This page collects the calculated density and elastic constant C44 of 8 crystals of 5 elements, obtained with PET-MAD-S 1.6 in UPET 0.3.1. The mean atomic mass column is derived from the formula, not computed.

| crystal | structure | mean atomic mass (u) | density (g/cm³) | C44 (GPa) |
|---|---|---|---|---|
| InCu2Pd2SnBi2 | P3m1 | 124 | 10.0 | 38.7 |
| ZnCdSnPbAs4 | I-4 | 100 | 6.1 | 34.1 |
| NbSiGe2Sn2C2 | P3m1 | 66 | 5.8 | 31.7 |
| Y2Nb2SeSN4 | P-6m2 | 53 | 5.8 | 58.0 |
| NaSc2AgTe2Se2 | P4/mmm | 79 | 5.4 | 24.0 |
| Al3GaIn4Sb4As4 | R3m | 87 | 5.0 | 22.5 |
| MgZn2CdSe2S2 | P-42m | 61 | 4.4 | 32.9 |
| CsRbSI3Br3 | R3m | 97 | 4.3 | 4.7 |

Density and elastic constant C44 mostly rise together: a higher density usually means a higher elastic constant C44. NaSc2AgTe2Se2 and MgZn2CdSe2S2 are an exception. With 5.4 g/cm³ against 4.4 g/cm³, NaSc2AgTe2Se2 has the higher density, yet its elastic constant C44 of 24.0 GPa is lower than the 32.9 GPa of MgZn2CdSe2S2. The elastic constant C44 ranges from 4.7 GPa for CsRbSI3Br3 to 58.0 GPa for Y2Nb2SeSN4.